Crystals that contain cobalt: Poisson's ratio, shear modulus, bulk modulus and density

Using SevenNet-l3i5 in SevenNet, we obtained the Poisson's ratio, shear modulus, bulk modulus and density of 12 crystals that contain cobalt. The table shows them.

<table>
<tr><th>crystal</th><th>Poisson's ratio</th><th>shear modulus (GPa)</th><th>bulk modulus (GPa)</th><th>density (g/cm³)</th></tr>
<tr><td>NbMnInCo (F-43m)</td><td>0.414</td><td>26.33</td><td>144.1</td><td>9.046</td></tr>
<tr><td>AlCoNi (half-Heusler)</td><td>0.403</td><td>29.11</td><td>140.6</td><td>5.987</td></tr>
<tr><td>TiCoNiSi6 (Imm2)</td><td>0.350</td><td>45.27</td><td>136.1</td><td>4.390</td></tr>
<tr><td>CoCu (P-3m1)</td><td>0.376</td><td>54.36</td><td>200.5</td><td>8.872</td></tr>
<tr><td>MnFe2Co5Pd4 (Pmm2)</td><td>0.349</td><td>59.99</td><td>179.3</td><td>9.537</td></tr>
<tr><td>Al4Co2NiCuRu4 (C2/m)</td><td>0.355</td><td>63.81</td><td>199.5</td><td>8.184</td></tr>
<tr><td>Co2NiPt12 (I4/m)</td><td>0.366</td><td>75.74</td><td>257.3</td><td>18.740</td></tr>
<tr><td>Fe2Co2Ni (R3m)</td><td>0.271</td><td>82.80</td><td>153.3</td><td>8.546</td></tr>
<tr><td>CoRh (Imma)</td><td>0.296</td><td>86.12</td><td>182.4</td><td>10.754</td></tr>
<tr><td>Co3Ni4Cu (P2/m)</td><td>0.314</td><td>88.91</td><td>209.4</td><td>9.034</td></tr>
<tr><td>Co3Ni3Pt2 (P4mm)</td><td>0.329</td><td>92.52</td><td>239.9</td><td>12.761</td></tr>
<tr><td>CoNi4 (I4/m)</td><td>0.309</td><td>96.88</td><td>221.8</td><td>9.013</td></tr>
</table>

- The Poisson's ratio ranges from 0.271 for Fe2Co2Ni to 0.414 for NbMnInCo.
- In most cases, a higher shear modulus goes with a lower Poisson's ratio.
- Compare Co3Ni3Pt2 with Fe2Co2Ni. The shear modulus of Co3Ni3Pt2 is higher, at 92.52 GPa against 82.80 GPa. But its Poisson's ratio is higher, at 0.329 against 0.271.